### Crystals of three elements: minimum direct gap and effective electron mass

Here we look at 11 crystals of three elements. Their minimum direct gap and effective electron mass were calculated with r2SCAN, using VASP 6.6.1, and are given in the table. The structures we used were relaxed beforehand with a different method, PBEsol. Unlike the other columns, the mean atomic mass is taken from the formula and not from the calculations.

| crystal | structure | minimum direct gap (eV) | mean atomic mass (u) | electron mass (mₑ) |
|---|---|---|---|---|
| Al6GaN7 | R3m | 3.82 | 24 | 0.39 |
| Cs3Bi7Se12 | Cm | 0.85 | 128 | 0.23 |
| MgSnO3 | R32 | 3.03 | 38 | 0.29 |
| AgSbF4 | Pmn2_1 | 2.83 | 51 | 0.60 |
| AlInO3 | I4/mcm | 1.34 | 38 | 0.25 |
| ZrSiO4 | P2 | 5.19 | 31 | 2.04 |
| BaInAs | P3m1 | 0.95 | 109 | 0.45 |
| MgGeO3 | C2/m | 3.43 | 29 | 0.36 |
| AlAgO2 | P6_3/mmc | 3.15 | 42 | 0.52 |
| HfSn3O8 | Pmmm | 1.57 | 55 | 0.22 |
| La2AsN | P3m1 | 1.49 | 92 | 0.37 |

When we compare the mean atomic mass with the minimum direct gap, we see that a higher mean atomic mass usually comes with a smaller minimum direct gap. This does not hold for AgSbF4 and AlInO3, though: the mean atomic mass of AgSbF4 is higher (51 u compared with 38 u), yet its minimum direct gap is larger than that of AlInO3 (2.83 eV compared with 1.34 eV). The minimum direct gap ranges from 0.85 eV for Cs3Bi7Se12 up to 5.19 eV for ZrSiO4.